The calculations cover 8 crystals of space group I-4m2. They were run with PBE in VASP. The table collects the resulting density of states near the Fermi level, volume per atom and density. The mean atomic mass is not a calculated result. It follows directly from the formula.

```
crystal,mean atomic mass (u),DOS within 0.2 eV of the Fermi level (states/eV per atom),volume per atom (Å³),density (g/cm³)
Al2InSb2N,71.05,0.4,23.082,5.112
BaNiCuSb2,100.62,0.4,23.838,7.009
LaMnCuGe2,80.53,0.5,18.941,7.060
LaPdRuSn2,116.76,0.7,22.867,8.479
LaGa2FePt,105.86,1.0,19.248,9.132
CoNiCuMo,69.28,0.8,12.104,9.505
HfTi2TaN4,63.90,0.4,10.480,10.125
TaSi,104.52,0.5,16.931,10.250
```

The range of the volume per atom runs from 10.480 Å³ for HfTi2TaN4 to 23.838 Å³ for BaNiCuSb2. A larger volume per atom usually means a lower density in this table. The link is a tendency, not an exact one. One exception is BaNiCuSb2 against Al2InSb2N. BaNiCuSb2 has the larger volume per atom (23.838 Å³ against 23.082 Å³). Yet its density is higher: 7.009 g/cm³ against 5.112 g/cm³. BaNiCuSb2 is denser than Al2InSb2N, even with more volume per atom. The explanation lies in the atoms themselves. They weigh 100.62 u on average in BaNiCuSb2. In Al2InSb2N, they weigh 71.05 u. With density set by mass over volume per atom, this is the full reason. The volume per atom of Al2InSb2N is 23.082 Å³, and that of LaPdRuSn2 is 22.867 Å³. These are close. The density is not: 5.112 g/cm³ for Al2InSb2N, 8.479 g/cm³ for LaPdRuSn2.